Crystals of space group I4mm that contain germanium: lattice parameter c and bulk modulus

The values in this table are calculated lattice parameter c and bulk modulus for 9 crystals of space group I4mm that contain germanium, obtained with r2SCAN as implemented in the unnamed code.

```
crystal	c (Å)	bulk modulus (GPa)
VWGe	8.25	221
TaWGe	8.58	219
WSiGe	7.99	210
MoSiGe	8.01	196
TiWGe	8.41	194
Fe2Si3Ge	10.32	185
SrPdGe3	10.22	80
SrAuGe3	10.26	74
SrCuGe3	10.03	71
```

The bulk modulus and the lattice parameter c tend to move in opposite directions: a higher bulk modulus usually goes with a smaller lattice parameter c. Fe2Si3Ge and SrCuGe3 go against this tendency. The bulk modulus of Fe2Si3Ge is higher (185 GPa against 71 GPa), yet its lattice parameter c is larger: 10.32 Å against 10.03 Å. Averaged over the 3 crystals that contain strontium, the bulk modulus is 75 GPa. For the rest it is 204 GPa. Of all entries, VWGe has the highest bulk modulus (221 GPa) and SrCuGe3 the lowest (71 GPa).